**Crystals that contain copper: calculated shear modulus, elastic constant C12 and transverse speed of sound**

The following table summarizes the shear modulus, elastic constant C12 and transverse speed of sound of 8 crystals that contain copper, as calculated with UPET at the PET-MAD-S 1.6 level.

```
crystal               shear modulus (GPa)  C12 (GPa)  transverse speed of sound (km/s)
Ca2Cu2AsP (P-6m2)                      49      43.90                             3.292
Nb4Cu3 (P6/mmm)                        67     131.03                             2.772
CuSnPF (P4/mmm)                        35      38.82                             2.518
CuPt2W (P4/mmm)                       110     101.90                             2.450
TaCu5 (P6_322)                         59     140.94                             2.333
MgCu2Se2 (P-4m2)                       26      47.15                             2.235
In2CuBiSe2 (I-4m2)                     19      29.79                             1.717
InCu2Pd2SnBi2 (P3m1)                   25      80.23                             1.566
```

The highest shear modulus in the table is found for CuPt2W (110 GPa), and the lowest for In2CuBiSe2 (19 GPa). Crystals with a higher elastic constant C12 tend to have a higher shear modulus as well. A deviation is observed for TaCu5 compared with CuPt2W. Its elastic constant C12 is higher (140.94 GPa against 101.90 GPa), but its shear modulus (59 GPa) is lower than that of CuPt2W (110 GPa). Another deviation is observed for InCu2Pd2SnBi2, whose elastic constant C12 is higher than that of Ca2Cu2AsP (80.23 GPa versus 43.90 GPa). Nevertheless, the shear modulus obtained for InCu2Pd2SnBi2, 25 GPa, is lower than the 49 GPa found for Ca2Cu2AsP.